# Computed degree of spin polarisation near the Fermi level, density of states near the Fermi level and lattice parameter a for a set of crystals of space group P-6m2

For 7 crystals of space group P-6m2 I computed the degree of spin polarisation near the Fermi level, density of states near the Fermi level and lattice parameter a with r2SCAN+rVV10 in VASP 6.6.1. The table gives the results.

| crystal | degree of spin polarisation (%) | DOS within 0.2 eV of the Fermi level (states/eV per atom) | a (Å) |
|---|---|---|---|
| MnTeS | 83.92 | 0.3 | 3.5665 |
| ZrCrN2 | 43.72 | 0.3 | 3.0638 |
| VMoP2I2 | 97.89 | 0.4 | 3.6992 |
| VMoP2F2 | 46.62 | 0.7 | 2.7467 |
| VWS4 | 55.81 | 0.1 | 3.1717 |
| Cr2SbTe | 91.78 | 0.3 | 4.0398 |
| VWSe2S2 | 33.66 | 0.2 | 3.2452 |

The highest degree of spin polarisation near the Fermi level I found is that of VMoP2I2 (97.89 %). The lowest degree of spin polarisation near the Fermi level is that of VWSe2S2 (33.66 %). Crystals with a higher degree of spin polarisation near the Fermi level mostly have a larger lattice parameter a as well. Compared with VWSe2S2, VMoP2F2 has a higher degree of spin polarisation near the Fermi level (46.62 % against 33.66 %) and still a lattice parameter a that is smaller (2.7467 Å against 3.2452 Å).